Computed mean nearest-neighbour distance and maximum zone-centre phonon frequency without LO shift for crystals that contain tantalum

We calculated the mean nearest-neighbour distance and maximum zone-centre phonon frequency without LO shift of 10 crystals that contain tantalum with PET-OMat-S, using UPET, and collected the results in the table.

| crystal | structure | mean nearest-neighbour distance (Å) | max. phonon at Γ, no LO shift (cm⁻¹) |
|---|---|---|---|
| ZrTa2Nb2WN6 | P-6 | 2.09 | 650 |
| TaNbW2 | F-43m | 2.81 | 224 |
| TaNbW2Si8 | Cmm2 | 2.65 | 393 |
| TiTa2 | P-3m1 | 2.82 | 139 |
| TaAl2Co | I4/mmm | 2.71 | 330 |
| Ti2Ta2Si3Ge | Pmm2 | 2.60 | 413 |
| HfTaNb2N4 | P4mm | 2.22 | 578 |
| TaSb2PO10 | Amm2 | 1.79 | 1002 |
| Ta2Re3 | R-3m | 2.74 | 191 |
| Ta4Nb3C7 | R3m | 2.23 | 645 |

Start with the extremes: the mean nearest-neighbour distance is largest for TiTa2, at 2.82 Å, and smallest for TaSb2PO10, at 1.79 Å. Crystals with a higher maximum zone-centre phonon frequency without LO shift mostly have a smaller mean nearest-neighbour distance. Ta2Re3 and TaNbW2 break the rule: TaNbW2 has a higher maximum zone-centre phonon frequency without LO shift (224 cm⁻¹ against 191 cm⁻¹) and still a larger mean nearest-neighbour distance (2.81 Å against 2.74 Å).